### Point defects in crystals that contain niobium and their calculated outward shift of the neighbours, maximum shift of a host atom and maximum gap near the Fermi level

The following values of outward shift of the neighbours, maximum shift of a host atom and maximum gap near the Fermi level were obtained from r2SCAN calculations in the unnamed code for 10 point defects in crystals that contain niobium.

| crystal | crystal structure | defect | mean outward shift of neighbours (Å) | max. shift of a host atom (Å) | max. gap near the Fermi level (eV) |
|---|---|---|---|---|---|
| ScNbPb2O6 | Amm2 | Pb vacancy, cell of 29 atoms | 0.27 | 0.44 | 3.065 |
| Y2TaNbO8 | C2 | Nb vacancy, cell of 47 atoms | 0.01 | 0.35 | 2.269 |
| KLi4NbO5 | P-1 | O vacancy (site 4 of 5), cell of 43 atoms | 0.01 | 0.30 | 2.298 |
| Lu4NbAlO10 | Cc | O vacancy (site 4 of 10), cell of 31 atoms | -0.14 | 0.23 | 2.354 |
| Na2TaNbO6 | R3 | Nb vacancy, cell of 39 atoms | 0.14 | 0.20 | 2.513 |
| Li4Nb3Mn3Te2O16 | Cm | Mn-on-Li antisite (site 4 of 4), cell of 28 atoms | 0.00 | 0.20 | 0.845 |
| K2TaNbO6 | P4/mmm | O vacancy (next to 2 Nb), cell of 39 atoms | 0.20 | 0.20 | 2.472 |
| NbCu3S4 | P-43m | Nb vacancy, cell of 31 atoms | -0.12 | 0.19 | 1.217 |
| Ba3MgTaNbO9 | P3m1 | Ba vacancy (site 1 of 3), cell of 29 atoms | 0.03 | 0.17 | 3.236 |
| TaNbAl2O8 | Cm | O vacancy (site 8 of 8), cell of 35 atoms | 0.03 | 0.07 | 2.998 |

The largest maximum gap near the Fermi level in the table belongs to the Ba vacancy in Ba3MgTaNbO9, at 3.236 eV, and the smallest to the Mn-on-Li antisite in Li4Nb3Mn3Te2O16, at 0.845 eV. Crystals with a larger outward shift of the neighbours tend to have a larger maximum gap near the Fermi level as well.

The tendency does not hold for every pair. For the O vacancy in K2TaNbO6, the outward shift of the neighbours is larger than for the Ba vacancy in Ba3MgTaNbO9 (0.20 Å and 0.03 Å), but the maximum gap near the Fermi level is smaller (2.472 eV and 3.236 eV). The tendency is also not followed by the Nb vacancy in Y2TaNbO8 relative to the O vacancy in Lu4NbAlO10. At 0.01 Å, the outward shift of the neighbours of the Nb vacancy in Y2TaNbO8 is larger than that of the O vacancy in Lu4NbAlO10 (-0.14 Å), whereas the maximum gap near the Fermi level of the Nb vacancy in Y2TaNbO8, at 2.269 eV, is smaller than that of the O vacancy in Lu4NbAlO10, at 2.354 eV. The 5 crystals that contain tantalum have a mean maximum gap near the Fermi level of 2.698 eV, while the others have a mean of 1.956 eV.